For 6 films with (110) faces, the mean nearest-neighbour distance, net spin moment per atom, density of states near the Fermi level and work function were calculated with PBE, using VASP, and are summarised in the table.

| crystal | crystal structure | film | mean nearest-neighbour distance (Å) | net moment per atom (μB) | DOS within 0.2 eV of the Fermi level (states/eV per atom) | work function (eV) |
|---|---|---|---|---|---|---|
| Fe2Ni3(110) | I4/mmm | 7.1 Å | 2.4636 | 1.5 | 1.1 | 4.597 |
| Fe(110) | bcc | 10.0 Å | 2.4485 | 2.4 | 1.2 | 4.746 |
| Mn2NiAu(110) | P4/mmm | 8.3 Å | 2.5505 | 2.1 | 0.5 | 4.435 |
| Fe2CoAu(110) | Pmmm | 4.3 Å | 2.4347 | 1.9 | 1.1 | 4.730 |
| FeCo2Si(110) | Heusler | 4.0 Å | 2.3756 | 1.3 | 0.8 | 4.725 |
| FeNi2(110) | I4/mmm | 8.9 Å | 2.4710 | 1.4 | 1.0 | 4.633 |

The mean nearest-neighbour distance and the work function tend to move in opposite directions, a larger mean nearest-neighbour distance usually being accompanied by a smaller work function. An exception is seen for Fe(110) and FeCo2Si(110): Fe(110) has the larger mean nearest-neighbour distance of the two (2.4485 Å against 2.3756 Å), yet its work function is larger (4.746 eV against 4.725 eV). At the ends of the range of the work function stand Fe(110) (4.746 eV) and Mn2NiAu(110) (4.435 eV).